Crystals that contain calcium and their computed band gaps

For 14 crystals that contain calcium, we calculated band gaps with r2SCAN+rVV10 as implemented in the unnamed code, and the results are collected below. The mean atomic mass in the table is not a calculated result: it follows directly from the chemical formula.

```
crystal	structure	band gap (eV)	mean atomic mass (u)
CaF2	Pnma	8.76	26.02
RbCaF3	cubic perovskite	7.43	36.51
CaZnF4	I4_1/a	6.03	30.24
CaCl2	P4_2/mnm	5.88	36.99
CaO	rock salt	4.16	28.04
CaMoO4	I4_1/a	3.78	33.34
CaO	zinc blende	3.70	28.04
CaO	P6_3/mmc	3.56	28.04
CaO	CsCl type	3.25	28.04
CaV2O6	C2/m	3.16	26.44
CaSiH6	R-3	2.21	9.28
Ca2ZnN2	I4/mmm	0.95	34.71
CaZrN2	R-3m	0.80	39.83
CaSi	Cmcm	0.00	34.08
```

Looking at the band gap, CaF2 sits at the top with 8.76 eV, while CaSi is at the bottom with 0.00 eV. There is no obvious pattern linking the band gap to the mean atomic mass in these results. Taking the 3 crystals that contain fluorine on their own gives a mean band gap of 7.41 eV, against 2.86 eV for the others.